**Computed outward shift of the neighbours and maximum shift of a host atom for copper vacancies**

This table holds outward shift of the neighbours and maximum shift of a host atom for 9 copper vacancies, all calculated in LAMMPS at the EAM level.

```
crystal  crystal structure                                      defect  mean outward shift of neighbours (Å)  max. shift of a host atom (Å)
Cu                     fcc                Cu vacancy, cell of 26 atoms                                 -0.02                          0.016
Ni2Cu            CdI2 type                Cu vacancy, cell of 26 atoms                                 -0.04                          0.043
Al7Cu                 R-3m                Cu vacancy, cell of 31 atoms                                 -0.03                          0.051
Al3Cu                P-3m1                Cu vacancy, cell of 35 atoms                                 -0.01                          0.059
CuPt                  R-3m                Cu vacancy, cell of 31 atoms                                 -0.04                          0.067
AlCuAg                P3m1                Cu vacancy, cell of 26 atoms                                 -0.01                          0.093
Al6CuPt             P4/mmm                Cu vacancy, cell of 31 atoms                                 -0.04                          0.102
Cu3Ag           Cu3Au type                Cu vacancy, cell of 31 atoms                                 -0.01                          0.162
AlCu                  C2/m  Cu vacancy (site 2 of 3), cell of 29 atoms                                 -0.04                          0.244
```

In this set, outward shift of the neighbours does not follow maximum shift of a host atom in any clear way.